Each row is one of 11 films with (001) faces that contain arsenic. The columns hold surface energy and mean nearest-neighbour distance. The values come from SevenNet-0 calculations run in SevenNet 0.13.0.

| crystal | crystal structure | film | surface energy (J/m²) | mean nearest-neighbour distance (Å) |
|---|---|---|---|---|
| CoNiAs2(001) | Pnnm | 12.7 Å | 0.942 | 2.340 |
| IrAs2(001) | P2_1/c | 11.4 Å | 0.877 | 2.440 |
| Ca3AsN(001) | Pnma | 13.3 Å | 0.595 | 2.496 |
| SnAs(001) | rock salt | 14.3 Å | 0.188 | 2.815 |
| ZrNi4As2(001) | P4_2/mnm | 3.7 Å | 1.594 | 2.454 |
| FeAs4(001) | C2/c | 8.9 Å | 0.721 | 2.300 |
| LuNi4As2(001) | P4_2/mnm | 5.6 Å | 1.457 | 2.413 |
| LaAs(001) | rock salt | 9.3 Å | 0.555 | 3.038 |
| MnGaFeAs(001) | P2_1 | 9.4 Å | 0.918 | 2.404 |
| Na2CdFeAs2(001) | P-4m2 | 14.4 Å | 0.153 | 2.820 |
| LiCoAs(001) | P4/nmm | 6.1 Å | 0.339 | 2.479 |

The mean nearest-neighbour distance ranges from 2.300 Å for FeAs4(001) to 3.038 Å for LaAs(001). The mean nearest-neighbour distances mostly run against the surface energies. A crystal with a higher surface energy usually has a smaller mean nearest-neighbour distance. ZrNi4As2(001) and FeAs4(001) run against this tendency. The surface energy of ZrNi4As2(001) is higher, at 1.594 J/m² against 0.721 J/m². Yet its mean nearest-neighbour distance is larger, at 2.454 Å against 2.300 Å.